Computed volume per atom and formation energy of crystals of space group P-6m2

For 12 crystals of space group P-6m2, the volume per atom and formation energy given here were obtained from calculations with PBE, performed in GPAW 26.7.0. The mean atomic mass requires no calculation of the crystal, since it is fixed by the chemical formula.

\begin{tabular}{lrrr}
\hline
crystal & mean atomic mass (u) & volume per atom (Å³) & formation energy (eV/atom) \\
\hline
MgGeN2 & 31.2 & 11.3 & -0.097 \\
NbV2N3 & 39.5 & 9.5 & -1.082 \\
NbVCN & 42.5 & 11.7 & -0.687 \\
NbMoN2 & 54.2 & 10.4 & -0.614 \\
AlWC2 & 58.7 & 11.7 & 0.162 \\
NbCo6Mo & 67.8 & 11.8 & -0.129 \\
AlCo6W & 70.6 & 11.6 & -0.100 \\
SrCdP & 77.0 & 26.0 & -0.557 \\
Ni2TeSe & 81.0 & 17.0 & -0.190 \\
Sc2Te2Se & 84.8 & 30.7 & -1.197 \\
Cd2Bi & 144.6 & 27.6 & 0.123 \\
BaPtSb & 151.4 & 30.4 & -0.937 \\
\hline
\end{tabular}

Among the crystals in the table, Sc2Te2Se has the largest volume per atom, at 30.7 Å³, and NbV2N3 has the smallest volume per atom, at 9.5 Å³. The mean atomic mass and the volume per atom vary largely in the same direction: a higher mean atomic mass usually coincides with a larger volume per atom. A counterexample is provided by AlCo6W and NbVCN. With a mean atomic mass of 70.6 u, AlCo6W exceeds the 42.5 u of NbVCN in this respect, yet its volume per atom is smaller: 11.6 Å³, as opposed to 11.7 Å³ for NbVCN. On average, the volume per atom is 10.7 Å³ for the 4 crystals that contain nitrogen and 20.9 Å³ for the others.